Crystals that contain zirconium: calculated Poisson's ratio and maximum zone-centre phonon frequency without LO shift

For this numerical experiment the Poisson's ratio and maximum zone-centre phonon frequency without LO shift of 6 crystals that contain zirconium were calculated with PET-MAD-S 1.6+D3(BJ), using UPET, and the results are collected in the following table.

| crystal | Poisson's ratio | max. phonon at Γ, no LO shift (cm⁻¹) |
|---|---|---|
| ZrHfTiS6 (R3) | 0.2343 | 344 |
| ZrPtS4 (P2/m) | 0.2350 | 338 |
| ZrHf3Se3S5 (Pm) | 0.2303 | 318 |
| ZrHf2Se3S3 (P3m1) | 0.2156 | 314 |
| ZrPI (P3m1) | 0.2254 | 306 |
| ZrHf3Se7S (Cm) | 0.2241 | 287 |

The calculated maximum zone-centre phonon frequency without LO shift reaches its largest value for ZrHfTiS6, namely 344 cm⁻¹, and its smallest for ZrHf3Se7S, namely 287 cm⁻¹. As a rule, though not without exceptions, the crystals with a higher Poisson's ratio are also those with a higher maximum zone-centre phonon frequency without LO shift.

Not all crystals follow the trend, as ZrPtS4 and ZrHfTiS6 show. The Poisson's ratio is higher for ZrPtS4 (0.2350 versus 0.2343), but the maximum zone-centre phonon frequency without LO shift of ZrPtS4, 338 cm⁻¹, is lower than that of ZrHfTiS6, 344 cm⁻¹. Averaged over the 3 crystals that contain selenium, the maximum zone-centre phonon frequency without LO shift comes to 306 cm⁻¹, compared with 329 cm⁻¹ for the others.

It should be kept in mind that such calculations cannot tell whether each of these crystals can be made, and several are known only on paper.